### Change in volume per atom and maximum gap near the Fermi level of point defects in crystals that contain zinc

For 13 point defects in crystals that contain zinc I ran PBE calculations in Quantum ESPRESSO 7.5 to get the change in volume per atom and maximum gap near the Fermi level. The values are in the table.

\begin{tabular}{lrrrr}
\hline
crystal & crystal structure & defect & change in volume (\%) & max. gap near the Fermi level (eV) \\
\hline
Mg4ZnO5 & C2/m & F-doped, cell of 30 atoms & 2.97 & 2.84 \\
Mg3Zn2O5 & C2/m & Ga-doped, cell of 30 atoms & 1.70 & 2.33 \\
Mg5ZnO6 & P2/m & Sb-doped, cell of 48 atoms & 4.37 & 2.32 \\
ZnGa2O4 & spinel & In-doped, cell of 28 atoms & 2.68 & 2.05 \\
Zn2SeS & P3m1 & 12.5\% Li & -0.44 & 1.77 \\
MgZnO2 & R3m & Cl-doped, +3\% biaxial strain in the (0001) plane, cell of 28 atoms & 2.97 & 1.45 \\
Zn6SeS5 & P3m1 & Al-doped, cell of 36 atoms & 1.51 & 1.25 \\
InGaZnO4 & R3m & 25\% Si & -0.36 & 1.16 \\
ZnCd2S3 & P3m1 & Hg-doped, cell of 24 atoms & 0.22 & 1.00 \\
ZnCdSeS & P3m1 & Li-doped, cell of 36 atoms & -0.11 & 0.90 \\
Mg3Zn2CdO6 & P3m1 & Al-doped, cell of 36 atoms & -0.51 & 0.70 \\
Zn3Cd3TeS5 & P3m1 & Cu-doped, cell of 36 atoms & -0.78 & 0.59 \\
MgZnCd2Te4 & I-4 & 25\% Bi & 1.62 & 0.47 \\
\hline
\end{tabular}

The change in volume per atom runs from -0.78 % for Cu-doped Zn3Cd3TeS5 up to 4.37 % for Sb-doped Mg5ZnO6. I see a tendency for the change in volume per atom to be larger where the maximum gap near the Fermi level is larger. Zn2SeS with 12.5% Li and MgZnCd2Te4 with 25% Bi do not fit the trend: maximum gap near the Fermi level 1.77 eV against 0.47 eV, yet change in volume per atom -0.44 % against 1.62 %, so the change in volume per atom of Zn2SeS with 12.5% Li is smaller. Similar maximum gap near the Fermi level, different change in volume per atom: Ga-doped Mg3Zn2O5 has 2.33 eV and 1.70 %, Sb-doped Mg5ZnO6 has 2.32 eV and 4.37 %. Averaged over the 5 crystals that contain sulfur, the change in volume per atom is 0.08 %. For the rest it is 1.93 %.